**Crystals of space group P-42m: calculated volume per atom and effective hole mass**

The table below lists volume per atom and effective hole mass for 10 crystals of space group P-42m. All values were calculated with r2SCAN in GPAW 26.7.0.

<table>
<tr><th>crystal</th><th>volume per atom (Å³)</th><th>hole mass (mₑ)</th></tr>
<tr><td>ScAl2GaN4</td><td>11.710</td><td>2.5</td></tr>
<tr><td>CaCdHg6S8</td><td>26.756</td><td>0.2</td></tr>
<tr><td>ZnIn2S4</td><td>23.961</td><td>0.5</td></tr>
<tr><td>AlGaIn2As4</td><td>25.486</td><td>0.1</td></tr>
<tr><td>ZnIn2Se4</td><td>27.262</td><td>0.3</td></tr>
<tr><td>Al2GaInN4</td><td>11.906</td><td>0.5</td></tr>
<tr><td>YAl2GaN4</td><td>12.495</td><td>1.5</td></tr>
<tr><td>CaZn6CdS8</td><td>21.410</td><td>0.6</td></tr>
<tr><td>Al4Bi2SbAs</td><td>28.938</td><td>0.1</td></tr>
<tr><td>Al4SbAsP2</td><td>23.177</td><td>0.3</td></tr>
</table>

Crystals with a larger volume per atom tend to have a smaller effective hole mass. ZnIn2Se4 and AlGaIn2As4 go against this trend: ZnIn2Se4 has the larger volume per atom of the two (27.262 Å³ against 25.486 Å³), yet its effective hole mass is larger (0.3 mₑ against 0.1 mₑ). The 3 crystals that contain nitrogen have a mean volume per atom of 12.037 Å³, compared with 25.284 Å³ for the rest. ScAl2GaN4 and Al2GaInN4 have nearly the same volume per atom (11.710 Å³ and 11.906 Å³) but clearly different effective hole masses (2.5 mₑ and 0.5 mₑ). The volume per atom ranges from 11.710 Å³ for ScAl2GaN4 to 28.938 Å³ for Al4Bi2SbAs.